For 10 point defects in crystals that contain oxygen, the change in volume per atom and distance to the site's neighbours were computed with PBE. The program used was VASP 6.6.1. The table summarises the results.

| crystal | crystal structure | defect | change in volume (%) | mean distance to neighbours (Å) |
|---|---|---|---|---|
| KNbO3 | R3m | 16.7% Cl | 9.03 | 2.5695 |
| ZnSiO3 | Imm2 | 25% Al | 5.93 | 1.7863 |
| NaFeO2 | C2/m | Ba-doped, cell of 32 atoms | 5.08 | 2.5386 |
| MgO | R-3m | Cl-doped, −2.4% biaxial strain in the (111) plane, cell of 32 atoms | 3.83 | 2.3148 |
| Na2ZnGeO4 | C2/m | Ga-doped, cell of 32 atoms | 1.86 | 2.0603 |
| Bi2SeO2 | I4/mmm | Br-doped, cell of 25 atoms | 1.49 | 3.6197 |
| ZnO | rock salt | Cr-doped, cell of 32 atoms | 1.00 | 2.0540 |
| HfWO5 | Pm | 10% N, +2% biaxial strain in the (100) plane | 0.41 | 1.9209 |
| ZnCd3O4 | P-43m | Ga-doped, cell of 32 atoms | -0.01 | 1.9036 |
| CsOs2O6 | Fd-3m | Sr-doped, cell of 36 atoms | -1.84 | 2.9371 |

For the crystals listed, distance to the site's neighbours and change in volume per atom appear to be unrelated.